### Comparing maximum zone-centre phonon frequency without LO shift, lattice parameter a and density in crystals with the rock-salt structure that contain antimony

The table below collects the maximum zone-centre phonon frequency without LO shift, lattice parameter a and density for 7 crystals with the rock-salt structure that contain antimony, computed with PET-OMAD-S in UPET. Keep in mind that the mean atomic mass is not an output of the calculations, because the formula fixes it.

| crystal | max. phonon at Γ, no LO shift (cm⁻¹) | a (Å) | mean atomic mass (u) | density (g/cm³) |
|---|---|---|---|---|
| SnSb | 82.9 | 6.082 | 120.23 | 7.10 |
| InSb | 105.1 | 6.032 | 118.29 | 7.16 |
| LaSb | 108.3 | 6.488 | 130.34 | 6.34 |
| YSb | 161.2 | 6.115 | 105.33 | 6.12 |
| AlSb | 169.4 | 5.690 | 74.37 | 5.36 |
| ZrSb | 210.5 | 5.775 | 106.49 | 7.35 |
| ScSb | 213.6 | 5.803 | 83.36 | 5.67 |

Of all the crystals here, LaSb gives the largest lattice parameter a, 6.488 Å, and AlSb the smallest lattice parameter a, 5.690 Å. Broadly, crystals with a higher mean atomic mass also have a larger lattice parameter a, though not every pair follows this. One exception is InSb against YSb: InSb has the higher mean atomic mass (118.29 u against 105.33 u), yet its lattice parameter a is smaller, 6.032 Å against 6.115 Å. Swap one element for the next one down its group, keep the rest, and the lattice parameter a increases at every step: ScSb 5.803 Å, YSb 6.115 Å, LaSb 6.488 Å.